### Exercise: comparing density of states near the Fermi level and net spin moment per atom across films with (010) faces

The values in the table are not measured but calculated: density of states near the Fermi level and net spin moment per atom for 7 films with (010) faces, obtained with r2SCAN+rVV10 in VASP 6.6.1. These calculations start from structures that had already been relaxed with PBEsol.

\begin{tabular}{lrrrr}
\hline
crystal & crystal structure & film & DOS within 0.2 eV of the Fermi level (states/eV per atom) & net moment per atom (μB) \\
\hline
FeB4(010) & Pnnm & 5.3 Å & 0.32 & 0.20 \\
TiTaO4(010) & Cmmm & 10.1 Å & 0.35 & 0.12 \\
FeTe2(010) & – & 9 Å, Te at the surface & 0.35 & 0.44 \\
Fe3Te4Se2(010) & – & 9 Å, Se at the surface & 0.56 & 0.49 \\
FeSb2(010) & Pnnm & 12.9 Å & 0.60 & 0.52 \\
VW2Si6(010) & Immm & 3.9 Å & 0.96 & 0.23 \\
Hf2VCN2(010) & Imm2 & 6.6 Å & 0.21 & 0.11 \\
\hline
\end{tabular}

On the whole, a larger net spin moment per atom goes with a higher density of states near the Fermi level in this table. A case that runs against it is Fe3Te4Se2(010), whose net spin moment per atom of 0.49 μB exceeds the 0.23 μB of VW2Si6(010), while its density of states near the Fermi level of 0.56 states/eV per atom is lower than the value for VW2Si6(010), 0.96 states/eV per atom. Of the crystals in the table, VW2Si6(010) has the highest density of states near the Fermi level, 0.96 states/eV per atom, and Hf2VCN2(010) the lowest, 0.21 states/eV per atom.